## Results for crystals of space group Amm2 that contain nitrogen: formation energy and density of states near the Fermi level

I computed the formation energy and density of states near the Fermi level for 12 crystals of space group Amm2 that contain nitrogen with PBE, using VASP, and collect the results in the following table. Unlike the other columns, the mean atomic mass comes from the formula and not from any calculation.

| crystal | formation energy (eV/atom) | mean atomic mass (u) | DOS within 0.2 eV of the Fermi level (states/eV per atom) |
|---|---|---|---|
| Ta2WCN2 | -0.732 | 97.63 | 0.14 |
| Ca4Bi2PN | -0.761 | 77.91 | 0.21 |
| Ta2VCN2 | -0.847 | 75.48 | 0.21 |
| TiTa2CN2 | -0.901 | 74.97 | 0.49 |
| Zr2HfTiN2 | -1.249 | 72.80 | 0.50 |
| TaMo2CN2 | -0.579 | 68.81 | 0.37 |
| Ga2In2SbN3 | 0.270 | 66.61 | 0.19 |
| Nb3Mo2CN4 | -0.814 | 53.87 | 0.21 |
| Zr3VCN3 | -1.354 | 47.33 | 0.39 |
| HfTi3CN3 | -1.536 | 47.02 | 0.38 |
| AlGa3AsN3 | -0.278 | 44.14 | 0.10 |
| Ti2Nb3C2N3 | -0.812 | 44.05 | 0.60 |

In most cases, the crystal with the higher density of states near the Fermi level has the lower formation energy. Not every pair follows this. For Ti2Nb3C2N3 the density of states near the Fermi level is 0.60 states/eV per atom and for HfTi3CN3 it is 0.38 states/eV per atom, so Ti2Nb3C2N3 has the higher density of states near the Fermi level, yet the formation energy of Ti2Nb3C2N3, -0.812 eV/atom, is higher than that of HfTi3CN3, -1.536 eV/atom. A further exception is TaMo2CN2 against Ca4Bi2PN: TaMo2CN2 has the higher density of states near the Fermi level (0.37 states/eV per atom versus 0.21 states/eV per atom), but its formation energy is higher, at -0.579 eV/atom compared with -0.761 eV/atom.

A calculation of this type does not tell me whether a crystal can be made, and some of those listed exist only on paper.